**Crystals of three elements: calculated effective hole mass and effective electron mass**

The values in this table were calculated, not taken from elsewhere: effective hole mass and effective electron mass for 14 crystals of three elements, from PBE+D3 runs in Quantum ESPRESSO. The geometries came from an earlier relaxation with PBE+D3(BJ). The mean atomic mass was not a result of the calculations but followed from the formula.

```json
[
  {"crystal": "GaInSe2", "structure": "R3m", "hole mass (mₑ)": 0.12, "mean atomic mass (u)": 86, "electron mass (mₑ)": 0.1},
  {"crystal": "GaInSe2", "structure": "P6_3mc", "hole mass (mₑ)": 0.14, "mean atomic mass (u)": 86, "electron mass (mₑ)": 0.1},
  {"crystal": "In4Se3S", "structure": "P3m1", "hole mass (mₑ)": 0.14, "mean atomic mass (u)": 91, "electron mass (mₑ)": 0.1},
  {"crystal": "In2SeS", "structure": "P-3m1", "hole mass (mₑ)": 0.19, "mean atomic mass (u)": 85, "electron mass (mₑ)": 0.1},
  {"crystal": "In2SeS", "structure": "R3m", "hole mass (mₑ)": 0.21, "mean atomic mass (u)": 85, "electron mass (mₑ)": 0.1},
  {"crystal": "GaInS2", "structure": "R3m", "hole mass (mₑ)": 0.29, "mean atomic mass (u)": 62, "electron mass (mₑ)": 0.2},
  {"crystal": "GaInS2", "structure": "P6_3mc", "hole mass (mₑ)": 0.31, "mean atomic mass (u)": 62, "electron mass (mₑ)": 0.2},
  {"crystal": "Al4Se3S", "structure": "P3m1", "hole mass (mₑ)": 0.46, "mean atomic mass (u)": 47, "electron mass (mₑ)": 0.8},
  {"crystal": "B2PN", "structure": "Cmm2", "hole mass (mₑ)": 0.47, "mean atomic mass (u)": 17, "electron mass (mₑ)": 0.4},
  {"crystal": "Al2SeS", "structure": "P-6m2", "hole mass (mₑ)": 0.51, "mean atomic mass (u)": 41, "electron mass (mₑ)": 0.7},
  {"crystal": "Mg2IBr3", "structure": "P3m1", "hole mass (mₑ)": 0.58, "mean atomic mass (u)": 69, "electron mass (mₑ)": 0.3},
  {"crystal": "ZnSiN2", "structure": "R3m", "hole mass (mₑ)": 0.59, "mean atomic mass (u)": 30, "electron mass (mₑ)": 0.2},
  {"crystal": "Sb4Se3S3", "structure": "Pmn2_1", "hole mass (mₑ)": 1.36, "mean atomic mass (u)": 82, "electron mass (mₑ)": 0.5},
  {"crystal": "MgZnCl4", "structure": "P2/m", "hole mass (mₑ)": 1.40, "mean atomic mass (u)": 39, "electron mass (mₑ)": 0.5}
]
```

Crystals with a larger effective hole mass mostly had a larger effective electron mass as well. ZnSiN2 and Al4Se3S did not fit this. The effective hole mass of ZnSiN2 was larger (0.59 mₑ against 0.46 mₑ), but its effective electron mass was smaller, 0.2 mₑ against 0.8 mₑ.